This table gives outward shift of the neighbours, maximum shift of a host atom and defect formation energy for 6 osmium vacancies, all values calculated with r2SCAN in VASP.

| crystal | crystal structure | defect | mean outward shift of neighbours (Å) | max. shift of a host atom (Å) | defect formation energy (eV) |
|---|---|---|---|---|---|
| OsO2 | rutile | Os vacancy, cell of 23 atoms | 0.233 | 0.297 | -1.07 |
| OsSe2 | Pa-3 | Os vacancy, cell of 23 atoms | 0.041 | 0.044 | 1.90 |
| LaOs4As12 | Im-3 | Os vacancy, cell of 33 atoms | -0.014 | 0.032 | 2.94 |
| TiOsP | P-62m | Os vacancy, cell of 26 atoms | -0.025 | 0.221 | 0.63 |
| OsMo3 | Pm-3n | Os vacancy, cell of 31 atoms | -0.050 | 0.050 | 3.37 |
| OsB2 | Pmmn | Os vacancy, cell of 23 atoms | -0.079 | 0.127 | 2.58 |

Of the crystals listed, the Os vacancy in OsO2 has the largest maximum shift of a host atom (0.297 Å) and the Os vacancy in LaOs4As12 the smallest maximum shift of a host atom (0.032 Å). A larger maximum shift of a host atom tends to go with a lower defect formation energy. The Os vacancy in OsMo3 departs from this: its maximum shift of a host atom is larger than that of the Os vacancy in OsSe2 (0.050 Å against 0.044 Å), yet its defect formation energy is higher (3.37 eV against 1.90 eV).